Calculated volume per atom and density of crystals of space group Fmmm

In the table, 13 crystals of space group Fmmm are listed together with their volume per atom and density, obtained from PBE calculations performed in VASP. The mean atomic mass in the table is not a calculated result but follows from the chemical formula.

```
crystal  mean atomic mass (u)  volume per atom (Å³)  density (g/cm³)
AlH                        14                 13.94              1.7
ZrH5                       16                  6.59              4.0
Mg2C                       20                 15.11              2.2
Al2O                       23                 15.43              2.5
Si4B                       25                 13.37              3.1
Ti2NbC3                    37                 12.80              4.9
Al2Cu                      39                 14.89              4.4
Cr4F                       45                 16.37              4.6
Be2Cd2O                    52                 16.78              5.1
BaBe                       73                 48.32              2.5
As                         75                 23.20              5.4
Ir                        192                 15.36             20.8
Au                        197                 18.89             17.3
```

When the crystals are compared in pairs, the one with the higher density usually also has the higher mean atomic mass. This does not hold for Ti2NbC3 compared with BaBe. With a higher density, 4.9 g/cm³ versus 2.5 g/cm³, Ti2NbC3 nonetheless has a lower mean atomic mass, 37 u versus 73 u. The lower density of BaBe compared with Ti2NbC3 is explained by its volume per atom of 48.32 Å³, against 12.80 Å³, which outweighs its heavier atoms.